Below you will find 8 crystals of space group R3, together with their maximum atomic spin moment, degree of spin polarisation near the Fermi level and density of states near the Fermi level. These numbers were calculated using FLEUR and PBE. The crystal structures used here had already been relaxed with PBEsol, which is a different method. Bear in mind that the mean atomic mass needs no calculation of this kind, since it comes straight from the formula.

| crystal | mean atomic mass (u) | max. spin moment of an atom (μB) | degree of spin polarisation (%) | DOS within 0.2 eV of the Fermi level (states/eV per atom) |
|---|---|---|---|---|
| TiFe2BiO6 | 46.45 | 3.5 | 19.9 | 0.735 |
| Fe3PdPt3 | 122.74 | 2.9 | 54.4 | 0.851 |
| Fe3PdIr3 | 121.52 | 2.5 | 2.4 | 1.223 |
| Fe3RuPb4 | 137.18 | 2.5 | 36.0 | 0.614 |
| Co3PdPt3 | 124.07 | 1.9 | 54.8 | 1.009 |
| Co3Ni3Pd | 65.61 | 1.8 | 71.1 | 1.030 |
| Fe4Si3Pb | 64.35 | 1.5 | 75.5 | 0.831 |
| Fe4Si3Sn | 53.29 | 1.4 | 68.1 | 0.845 |

The degree of spin polarisation near the Fermi level ranges from 2.4 % for Fe3PdIr3 up to 75.5 % for Fe4Si3Pb. In most cases, a crystal whose degree of spin polarisation near the Fermi level is higher has a smaller maximum atomic spin moment. Compare Fe3PdPt3 with Fe3PdIr3. Although Fe3PdPt3 has the higher degree of spin polarisation near the Fermi level of the two (54.4 % and 2.4 %), its maximum atomic spin moment of 2.9 μB is larger than the 2.5 μB of Fe3PdIr3. Fe3PdPt3 and Co3PdPt3 have nearly the same degree of spin polarisation near the Fermi level (54.4 % and 54.8 %), but their maximum atomic spin moment differs clearly: 2.9 μB against 1.9 μB.